This page collects calculated lattice thermal conductivity at 300 K and elastic constant C13 for 7 crystals that contain oxygen. The calculations were carried out in UPET at the PET-OMat-S level.

| crystal | lattice thermal conductivity at 300 K (W/(m K)) | C13 (GPa) |
|---|---|---|
| SiO2 (P3_121) | 5.6 | 15 |
| GeO2 (P3_221) | 7.2 | 23 |
| LiPbBO4 (I-4) | 6.7 | 54 |
| MgTiO3 (R-3) | 8.9 | 82 |
| AlGaIn2O6 (P-6m2) | 16.1 | 121 |
| SnO2 (rutile) | 34.5 | 127 |
| SiO2 (rutile) | 65.6 | 179 |

A tendency can be seen for the elastic constant C13 to be higher in crystals whose lattice thermal conductivity at 300 K is higher. This does not hold for every pair. GeO2 has a higher lattice thermal conductivity at 300 K than LiPbBO4 (7.2 W/(m K) against 6.7 W/(m K)), but a lower elastic constant C13 (23 GPa against 54 GPa).